**Table of mean nearest-neighbour distance and formation energy for crystals of space group P4/mmm that contain oxygen**

The table below lists 8 crystals of space group P4/mmm that contain oxygen with their mean nearest-neighbour distance and formation energy, all calculated with MACE-MPA-0 in MACE.

```
crystal,mean nearest-neighbour distance (Å),formation energy (eV/atom)
LaTaPb2O6,2.2647,-2.1551
Ba2TiNbO6,2.2014,-3.0783
Sr2HfRuO6,2.1899,-2.7084
BaTi2PbO6,2.1584,-2.8292
Sr2TiNbO6,2.1462,-3.1152
Ca2TiNbO6,2.1094,-3.0244
TaAlSn2O6,2.0901,-2.2621
MgSc2GeO6,1.9714,-2.3508
```

Comparing the mean nearest-neighbour distance with the formation energy across the table shows no clear pattern. For the mean nearest-neighbour distance, the range runs from 1.9714 Å for MgSc2GeO6 up to 2.2647 Å for LaTaPb2O6. Going down the group in the series Ca2TiNbO6 2.1094 Å, Sr2TiNbO6 2.1462 Å, Ba2TiNbO6 2.2014 Å, the mean nearest-neighbour distance increases at every step.